Quantum ESPRESSO calculations with PBE gave the band gap, ionisation energy and surface energy of the 11 films that contain fluorine set out in the table.

| crystal | crystal structure | film | band gap (eV) | ionisation energy (eV) | surface energy (J/m²) |
|---|---|---|---|---|---|
| LuF3(11-20) | P-3m1 | 7.7 Å | 6.89 | 8.747 | 0.37 |
| LiHF2(11-20) | R-3m | 7.6 Å | 7.33 | 8.636 | 0.26 |
| KNaGeF6(110) | F-43m | 8.8 Å | 5.31 | 8.377 | 0.30 |
| SrF2(111) | fluorite | 10.1 Å | 6.33 | 7.684 | 0.34 |
| BaCa2F6(010) | Immm | 8.7 Å | 5.07 | 7.130 | 0.82 |
| PbF2(001) | Pnma | 11.7 Å | 4.37 | 6.524 | 0.16 |
| Cs2GaAgF6(110) | Fm-3m | 12.7 Å | 2.68 | 6.411 | 0.28 |
| SrPbF4(11-20) | R-3m | 6.3 Å | 4.43 | 5.947 | 0.41 |
| Cs4RbF5(010) | C2/m | 8.5 Å | 4.30 | 5.153 | 0.23 |
| HfAlN2F(11-20) | P-6m2 | 6.6 Å | 0.24 | 4.446 | 0.91 |
| Cs2HF(11-20) | R-3m | 8.8 Å | 2.30 | 3.080 | 0.19 |

Ionisation energy and surface energy do not appear to be connected in any clear way across these crystals. Of the crystals listed, HfAlN2F(11-20) has the highest surface energy, at 0.91 J/m², whilst PbF2(001) has the lowest, at 0.16 J/m². Averaged over the 3 crystals that contain caesium, the surface energy is 0.23 J/m². For the remainder the average is 0.45 J/m².